# Maximum shift of a host atom and defect formation energy of nitrogen interstitials

Using MACE at the MACE-MPA-0 level, we obtain the maximum shift of a host atom and defect formation energy for 16 nitrogen interstitials. The table below summarizes them.

| crystal | crystal structure | defect | max. shift of a host atom (Å) | defect formation energy (eV) |
|---|---|---|---|---|
| TiAl6Mo | C2/m | N interstitial, cell of 25 atoms | 0.104 | −0.94 |
| Al3CuPt | P3m1 | N interstitial, cell of 31 atoms | 0.329 | −0.40 |
| Ta2NbN3 | P-62c | N interstitial, cell of 37 atoms | 0.179 | 0.16 |
| La2AuPt3Si4 | Amm2 | N interstitial, cell of 31 atoms | 0.202 | 0.23 |
| AlNiCu | P3m1 | N interstitial, cell of 28 atoms | 0.207 | 0.58 |
| Sc2AlGaN4 | I-4 | N interstitial, cell of 33 atoms | 0.631 | 1.77 |
| ScTaC2 | R-3m | N interstitial, cell of 29 atoms | 0.283 | 1.81 |
| Hf2N2O | I4/mmm | N interstitial, cell of 26 atoms | 0.415 | 1.81 |
| Zr3HfCN3 | R3m | N interstitial, cell of 33 atoms | 0.443 | 2.20 |
| Ir | fcc | N interstitial, cell of 28 atoms | 0.204 | 3.21 |
| NbN | NiAs type | N interstitial, cell of 37 atoms | 0.647 | 3.27 |
| Au | fcc | N interstitial, cell of 28 atoms | 0.238 | 3.61 |
| MgSiN2 | I-42d | N interstitial, cell of 33 atoms | 0.605 | 3.64 |
| RhIr3O8 | P2/m | N interstitial, cell of 25 atoms | 0.896 | 3.82 |
| MoN | P6_3/mmc | N interstitial, cell of 33 atoms | 0.728 | 4.53 |
| ScN | rock salt | N interstitial, cell of 33 atoms | 0.598 | 7.85 |

A higher defect formation energy tends to go with a larger maximum shift of a host atom in this table. The N interstitial in Au and the N interstitial in Sc2AlGaN4 depart from the trend. With a defect formation energy of 3.61 eV, the N interstitial in Au exceeds the N interstitial in Sc2AlGaN4 (1.77 eV), yet the maximum shift of a host atom of the N interstitial in Au, 0.238 Å, is smaller than that of the N interstitial in Sc2AlGaN4, 0.631 Å. A near match in defect formation energy between the N interstitial in Au (3.61 eV) and the N interstitial in MgSiN2 (3.64 eV) does not carry over to the maximum shift of a host atom, which is 0.238 Å for the one and 0.605 Å for the other. The defect energies refer to neutral defects, with atoms exchanged against the pure elements.